Calculated bulk modulus, Poisson's ratio, mean nearest-neighbour distance and shear modulus of crystals of space group P4/mmm that contain silver

This table lists 9 crystals of space group P4/mmm that contain silver together with their bulk modulus, Poisson's ratio, mean nearest-neighbour distance and shear modulus, each computed with PBEsol as implemented in VASP 6.6.1.

| crystal | bulk modulus (GPa) | Poisson's ratio | mean nearest-neighbour distance (Å) | shear modulus (GPa) |
|---|---|---|---|---|
| AgIr3 | 276.64 | 0.29 | 2.6825 | 137.5 |
| AgIr2W | 252.32 | 0.31 | 2.7081 | 109.7 |
| Co2AgW | 251.22 | 0.39 | 2.5642 | 57.1 |
| CuAgPt2 | 205.41 | 0.38 | 2.7156 | 53.1 |
| AgPt | 191.99 | 0.38 | 2.7719 | 49.9 |
| Al3Ag | 92.93 | 0.31 | 2.8176 | 41.2 |
| Zr2NiAg | 123.96 | 0.38 | 2.7872 | 32.2 |
| AgInTe2 | 61.33 | 0.32 | 2.9498 | 25.9 |
| KAg | 13.87 | 0.29 | 3.4541 | 6.6 |

The bulk modulus and the mean nearest-neighbour distance broadly move in opposite directions: where the former is higher, the latter is usually smaller. AgIr3 and Co2AgW run counter to this tendency. The bulk modulus of AgIr3 (276.64 GPa) exceeds that of Co2AgW (251.22 GPa), whereas the mean nearest-neighbour distance of AgIr3 (2.6825 Å) is larger than that of Co2AgW (2.5642 Å). Across the table, the mean nearest-neighbour distance spans from 2.5642 Å in Co2AgW up to 3.4541 Å in KAg.